Using PBEsol in SIESTA 5.4.2, we calculated the maximum atomic spin moment and maximum gap near the Fermi level of 17 point defects in crystals that contain zinc, which the table below summarizes. All structures used here were relaxed beforehand with PBE.

```
crystal,crystal structure,defect,max. spin moment of an atom (μB),max. gap near the Fermi level (eV)
ZnS,wurtzite,5.56% Fe,3.411,1.019
ZnBe3O4,Amm2,"N-doped, cell of 32 atoms",0.741,2.821
ZnSiO3,C2/m,"N-doped, cell of 30 atoms",0.706,1.610
ZnSnO3,R32,"N-doped, cell of 40 atoms",0.699,0.409
MgZnO2,R3m,"P-doped, +3% biaxial strain in the (0001) plane, cell of 28 atoms",0.620,0.684
Mg5ZnO6,C2/m,"N-doped, cell of 24 atoms",0.602,2.528
ZnAl2Se4,I-4,"Al vacancy (site 1 of 2), cell of 34 atoms",0.535,1.877
InGaZnO4,R3m,"N-doped, cell of 28 atoms",0.482,0.790
ZnAlInO4,R3m,"Al vacancy, cell of 48 atoms",0.419,1.707
MgZn2O3,Cmc2_1,"Mg vacancy, cell of 23 atoms",0.407,1.531
MgZnSe2,P3m1,"Zn vacancy, cell of 35 atoms",0.361,1.610
Mg2Zn3O5,C2/m,"N-doped, cell of 30 atoms",0.329,1.467
ZnBeO2,I-42d,"Ag-doped, cell of 40 atoms",0.326,1.829
MgZnSi2N4,P2_1,"N vacancy (site 1 of 4), cell of 31 atoms",0.274,1.789
Zn4TeSe3,P-43m,"In-doped, cell of 32 atoms",0.252,0.643
ZnGeO3,R-3,12.5% B,0.223,1.802
MgZnSn2O6,R3,"Al-doped, cell of 40 atoms",0.157,1.851
```

Values of the maximum atomic spin moment lie between 0.157 μB, for Al-doped MgZnSn2O6, and 3.411 μB, for ZnS with 5.56% Fe. The maximum gap near the Fermi level and the maximum atomic spin moment show no clear relation in this set.